# Crystals of space group I222: calculated volume per atom and lattice parameter b

Here we compare 8 crystals of space group I222 in terms of their volume per atom and lattice parameter b. The values were computed with SevenNet-l3i5, using SevenNet. Unlike the other columns, the mean atomic mass is not calculated but read off from the formula.

```
crystal      mean atomic mass (u)  volume per atom (Å³)    b (Å)
Zr6HfMoO16                  44.91                14.652  10.7060
HfTa4NbSi12                 74.01                14.914   8.3587
RbNaO6                      25.56                16.924   8.3501
GaInS2                      62.17                23.904   7.6906
ZrHf4SnO12                  61.99                25.193  10.8270
BaAg2SnS4                   75.00                26.162   7.2840
GaInSe2                     85.62                26.676   7.9637
GaInTe2                    109.94                31.421   8.2110
```

On the whole, the volume per atom is larger in crystals whose mean atomic mass is higher, although not in every case. One exception is HfTa4NbSi12: its mean atomic mass of 74.01 u is higher than that of ZrHf4SnO12 (61.99 u), but its volume per atom, 14.914 Å³, is smaller than the 25.193 Å³ of ZrHf4SnO12.